Crystals that contain cobalt: mean nearest-neighbour distance and bulk modulus

Listed here are 7 crystals that contain cobalt with their mean nearest-neighbour distance and bulk modulus, calculated with PET-OMat-S in UPET.

```
crystal    structure  mean nearest-neighbour distance (Å)  bulk modulus (GPa)
CoIrW5Mo        Pmm2                                2.533                 276
TaCoNiRu        Pmmm                                2.640                 229
Co2Ni2Pt         R3m                                2.492                 200
Fe2Co2Pt3       I4mm                                2.565                 192
Fe4Co5Ni      P4/mmm                                2.437                 178
MnFe14Co        Cmmm                                2.452                 144
MgCoO2           R3m                                1.993                 118
```

TaCoNiRu has the largest mean nearest-neighbour distance, at 2.640 Å, and MgCoO2 the smallest, at 1.993 Å. The mean nearest-neighbour distance tends to be larger in crystals whose bulk modulus is higher. For CoIrW5Mo and TaCoNiRu the order is not as expected. CoIrW5Mo has a higher bulk modulus (276 GPa against 229 GPa) and a smaller mean nearest-neighbour distance (2.533 Å against 2.640 Å).